Values of density of states near the Fermi level, maximum atomic spin moment and maximum shift of a host atom across point defects in crystals that contain cobalt

Using the unnamed code at the PBE level, we calculated the density of states near the Fermi level, maximum atomic spin moment and maximum shift of a host atom of 12 point defects in crystals that contain cobalt. The table summarizes the results.

| crystal | crystal structure | defect | DOS within 0.4 eV of the Fermi level (states/eV per atom) | max. spin moment of an atom (μB) | max. shift of a host atom (Å) |
|---|---|---|---|---|---|
| CoNiSi4 | R-3m | Co-on-Si antisite (next to 4 Ni), cell of 48 atoms | 0.3 | 1.238 | 0.1 |
| YGa5Co | P4/mmm | Co-on-Ga antisite (12-fold site), cell of 28 atoms | 0.4 | 1.193 | 0.2 |
| Fe6Co5Ni | Pmmm | Co vacancy (site 3 of 3), cell of 23 atoms | 0.8 | 2.842 | 0.1 |
| Ti2CoIr | P4/mmm | Co vacancy, cell of 31 atoms | 0.9 | 1.193 | 0.1 |
| CoRh | WC type | N interstitial, cell of 37 atoms | 1.2 | 1.992 | 0.1 |
| Al6CoIr5 | Cmmm | Ir vacancy (site 2 of 3), cell of 35 atoms | 0.3 | 0.375 | 0.1 |
| Ta4Co2N | Fd-3m | Co vacancy, cell of 27 atoms | 0.9 | 0.422 | 0.2 |
| Fe4Co3Ni | I4/mmm | Ni vacancy, cell of 31 atoms | 0.8 | 2.828 | 0.1 |
| MnFe2Co6Si3 | I4/mmm | Mn-on-Co antisite (next to 2 Fe, 2 Mn and 4 Si), cell of 24 atoms | 0.6 | 2.941 | 0.0 |
| CoPtSiGe | Pm | Co interstitial, cell of 33 atoms | 0.4 | 0.189 | 0.3 |
| Al3FeCo4 | Im-3m | Co vacancy, cell of 31 atoms | 0.5 | 2.642 | 0.1 |
| Fe5CoNi2Pd2 | P2/m | Ni-on-Pd antisite, cell of 30 atoms | 0.9 | 2.872 | 0.1 |

A larger maximum shift of a host atom mostly goes with a smaller maximum atomic spin moment. The Co-on-Ga antisite in YGa5Co departs from this trend: its maximum shift of a host atom of 0.2 Å exceeds the 0.1 Å of the Ir vacancy in Al6CoIr5, yet its maximum atomic spin moment of 1.193 μB is larger than the 0.375 μB of the Ir vacancy in Al6CoIr5. The Mn-on-Co antisite in MnFe2Co6Si3 has the largest maximum atomic spin moment in the table at 2.941 μB, while the Co interstitial in CoPtSiGe has the smallest at 0.189 μB. The mean maximum atomic spin moment is 2.825 μB among the 5 crystals that contain iron and 0.943 μB among the others.